Calculations with r2SCANh in VASP provided the minimum direct gaps for the 8 crystals of space group P3m1 that contain nitrogen in the following table. Structural relaxation preceded the calculations and was done with r2SCAN. Unlike the other columns, the mean atomic mass follows from the formula alone and was not calculated.

| crystal | minimum direct gap (eV) | mean atomic mass (u) |
|---|---|---|
| AlBN2 | 6.462 | 16 |
| GaBN2 | 4.586 | 27 |
| ScAlN2 | 3.936 | 25 |
| GaAlN2 | 3.813 | 31 |
| AlGa4InN6 | 1.929 | 42 |
| InBN2 | 1.859 | 38 |
| InAlN2 | 1.280 | 42 |
| AlIn3As3N | 0.240 | 76 |

Across the table, minimum direct gap and mean atomic mass tend to move in opposite directions: where the minimum direct gap is larger, the mean atomic mass is mostly lower. One case against the tendency: GaBN2, with a larger minimum direct gap than ScAlN2 (4.586 eV against 3.936 eV), has a mean atomic mass of 27 u, which is higher than the 25 u of ScAlN2. Replacing one element by the next heavier member of its group lowers the minimum direct gap each time: AlBN2 6.462 eV, GaBN2 4.586 eV, InBN2 1.859 eV. Among these crystals, the largest minimum direct gap belongs to AlBN2, at 6.462 eV, and the smallest to AlIn3As3N, at 0.240 eV.